Here we collect effective hole mass and band gap of 9 crystals that contain indium, each value calculated with LDA using FLEUR. The structures come from an earlier relaxation with PBEsol, a different method from the one used here.

```
crystal	structure	hole mass (mₑ)	band gap (eV)
Sc3In2N5	I4/mmm	0.5	0.3
Sc4InN5	C2/m	0.5	0.6
In2IBr	Amm2	0.2	0.8
YInN2	R-3m	0.4	1.1
Sc2Al2InN5	R-3m	0.6	1.3
ScInN2	Pmmn	0.6	1.7
AlInO3	R-3c	2.0	2.1
SrLaInO4	I4mm	0.7	2.8
La2ScInO6	P2_1/c	1.1	4.1
```

AlInO3 has the largest effective hole mass in the table, at 2.0 mₑ, and In2IBr the smallest, at 0.2 mₑ. The effective hole mass and the band gap tend to rise together here: a larger effective hole mass usually comes with a larger band gap. Not every pair follows the pattern. For Sc3In2N5 and In2IBr, the effective hole masses are 0.5 mₑ and 0.2 mₑ, so Sc3In2N5 has the larger effective hole mass, yet the band gaps are 0.3 eV and 0.8 eV, and the band gap of Sc3In2N5 is the smaller one. We split the table: 3 crystals contain oxygen and average 1.3 mₑ for the effective hole mass, the remaining ones 0.5 mₑ.